Listed here are 10 crystals that contain germanium with their volume per atom and density, as calculated with PBE in GPAW.

\begin{tabular}{lrr}
\hline
crystal & volume per atom (Å³) & density (g/cm³) \\
\hline
GeSnO4 (C2) & 19.4 & 3.639 \\
SiGe (P-3m1) & 22.1 & 3.791 \\
BaZrAl4Si2Ge2 (P2/m) & 21.6 & 4.128 \\
ZrSi3Ge3C (R3m) & 19.0 & 4.419 \\
BaGeF6 (R-3m) & 14.6 & 4.592 \\
HfSi4GeC6 (P3m1) & 11.7 & 5.142 \\
GeSn2N4 (P2\_1/m) & 15.6 & 5.565 \\
Ti3Co3Si2Ge (P-62m) & 13.3 & 6.233 \\
InCo2Ge (Heusler) & 13.9 & 9.087 \\
RuWGe2 (Heusler) & 14.8 & 12.069 \\
\hline
\end{tabular}

No crystal here exceeds the volume per atom of SiGe, which is 22.1 Å³, and none falls below that of HfSi4GeC6, which is 11.7 Å³. On the whole, the density is lower where the volume per atom is larger.

RuWGe2 has a larger volume per atom than HfSi4GeC6 (14.8 Å³ against 11.7 Å³), yet its density is higher: 12.069 g/cm³ against 5.142 g/cm³. Density is mean atomic mass over volume per atom. For RuWGe2 the mean mass is 108 u, for HfSi4GeC6 it is 36 u, and this difference more than makes up for the larger volume per atom of RuWGe2. The volume per atom hardly differs between BaGeF6 (14.6 Å³) and RuWGe2 (14.8 Å³), yet the density does: 4.592 g/cm³ against 12.069 g/cm³.

PBE usually gives volumes slightly larger than measured, and so densities slightly too low.